### Density, lattice parameter b and lattice parameter a of crystals of space group Cm that contain sulfur

Below are the density, lattice parameter b and lattice parameter a of 7 crystals of space group Cm that contain sulfur, all calculated in the unnamed code at the r2SCAN+SOC level.

<table>
<tr><th>crystal</th><th>density (g/cm³)</th><th>b (Å)</th><th>a (Å)</th></tr>
<tr><td>BeCu2SiSeS3</td><td>4.1</td><td>7.133</td><td>7.227</td></tr>
<tr><td>ZnCu2SiSeS3</td><td>4.4</td><td>7.457</td><td>7.520</td></tr>
<tr><td>CaCu2SiSeS3</td><td>3.8</td><td>8.579</td><td>8.123</td></tr>
<tr><td>Zn3HgTe2SeS</td><td>6.0</td><td>8.403</td><td>8.440</td></tr>
<tr><td>Zn3CdTe2SeS</td><td>5.4</td><td>8.379</td><td>8.452</td></tr>
<tr><td>Zn3PbTe2SeS</td><td>5.8</td><td>8.205</td><td>9.468</td></tr>
<tr><td>AlGaW2S8</td><td>5.2</td><td>6.790</td><td>11.154</td></tr>
</table>

The lattice parameter b is largest for CaCu2SiSeS3, at 8.579 Å, and smallest for AlGaW2S8, at 6.790 Å. In this table, lattice parameter b and lattice parameter a show no clear relation. The 3 crystals that contain tellurium have a mean lattice parameter b of 8.329 Å, the others one of 7.490 Å.